Below are PBE+D3(BJ) results for 12 bromine-doped crystals. The calculations were run in GPAW and give the distance to the site's neighbours and maximum gap near the Fermi level of each crystal.

```
crystal	crystal structure	defect	mean distance to neighbours (Å)	max. gap near the Fermi level (eV)
Mo2SeS3	P3m1	Br-doped, cell of 24 atoms	2.5996	0.55
Ga4SeS3	P3m1	Br-doped, cell of 32 atoms	2.6954	0.86
Ga4TeSe3	P3m1	Br-doped, cell of 48 atoms	2.6926	0.29
Ga2TeSe	Cm	Br-doped, cell of 36 atoms	2.6982	0.80
HfS2	CdI2 type	Br-doped, cell of 27 atoms	2.7828	1.01
Ga2SeS	P3m1	Br-doped, cell of 32 atoms	2.6827	0.59
Mo2Se3S	P3m1	Br-doped, cell of 24 atoms	2.6211	0.51
Sn4Se5S3	Cm	Br-doped, cell of 24 atoms	2.8937	0.43
W3MoSe8	Pmm2	Br-doped, cell of 24 atoms	2.6225	0.64
Mo2TeSe2S	P3m1	Br-doped, cell of 24 atoms	2.6018	0.44
Sn2SeS3	P3m1	Br-doped, +1% biaxial strain in the (0001) plane, cell of 24 atoms	2.8795	0.54
PtO2	CdI2 type	Br-doped, cell of 27 atoms	2.4770	0.73
```

Knowing the maximum gap near the Fermi level of a crystal in this table does not help predict its distance to the site's neighbours. The maximum gap near the Fermi level of Br-doped HfS2 is the largest in this set, at 1.01 eV. At the other end, Br-doped Ga4TeSe3 has a maximum gap near the Fermi level of 0.29 eV.